Maximum shift of a host atom and defect formation energy of carbon interstitials in crystals that contain nitrogen

For 8 carbon interstitials in crystals that contain nitrogen, the maximum shift of a host atom and defect formation energy were calculated with MACE-MPA-0. The calculations were run in MACE 0.3.16, and the results are collected in the table.

```
crystal	crystal structure	defect	max. shift of a host atom (Å)	defect formation energy (eV)
WMo3N2	Pmm2	C interstitial, cell of 25 atoms	0.180	0.18
VFe2N3	P3m1	C interstitial, cell of 25 atoms	0.743	1.78
Hf4TiCN4	R3m	C interstitial, cell of 31 atoms	1.139	3.95
Zr4HfCN4	Cm	C interstitial, cell of 31 atoms	0.883	4.02
Zr3HfCN3	R3m	C interstitial, cell of 33 atoms	0.354	4.19
ZrNbCN	P4/mmm	C interstitial, cell of 33 atoms	0.331	4.28
Ti5NbN6	C2/m	C interstitial, cell of 37 atoms	0.923	4.52
ScN	rock salt	C interstitial, cell of 33 atoms	0.549	4.91
```

Of all crystals in the table, the C interstitial in WMo3N2 has the smallest maximum shift of a host atom (0.180 Å) and the C interstitial in Hf4TiCN4 the largest (1.139 Å). The maximum shift of a host atom cannot be told from the defect formation energy here, since no clear relation between the two is found. The defects are neutral, and their energies refer to atoms exchanged with the pure elements.